## Table of distance to the site's neighbours and change in volume per atom: point defects in crystals that contain oxygen

Calculated with SevenNet-0 in SevenNet, the distance to the site's neighbours and change in volume per atom of 10 point defects in crystals that contain oxygen are listed here.

```
crystal    crystal structure                                               defect  mean distance to neighbours (Å)  change in volume (%)
NiWO4                   P2/c                           Ga-doped, cell of 24 atoms                           2.0263                  -0.5
Mg3ZnO4                   Cm  16.7% Al, −1.5% biaxial strain in the (11-20) plane                           1.8336                  -0.3
TiO2                   Fd-3m                            F-doped, cell of 24 atoms                           1.9631                   0.9
ScGaCu2O4              P-3m1                                             12.5% Cd                           2.0761                   1.3
MgO                rock salt                            F-doped, cell of 32 atoms                           2.2326                   2.0
WO3                   P4/nmm                                             12.5% Bi                           2.0496                   2.7
BiVO4               I4_1/amd                            P-doped, cell of 36 atoms                           2.1087                   3.1
VO2                 P4_2/mnm                           Zr-doped, cell of 24 atoms                           2.1054                   3.4
KNbO3                    R3m                                             4.76% Cl                           2.5291                   3.6
Li2TaNbO6                 R3                           As-doped, cell of 40 atoms                           2.6918                   7.9
```

At the ends of the distance to the site's neighbours range stand Mg3ZnO4 with 16.7% Al, with 1.8336 Å, and As-doped Li2TaNbO6, with 2.6918 Å. A larger change in volume per atom tends to go with a larger distance to the site's neighbours, though not without exceptions. An exception is Zr-doped VO2. Its change in volume per atom, 3.4 %, is larger than that of F-doped MgO, 2.0 %, but its distance to the site's neighbours, 2.1054 Å, is smaller than the 2.2326 Å of F-doped MgO.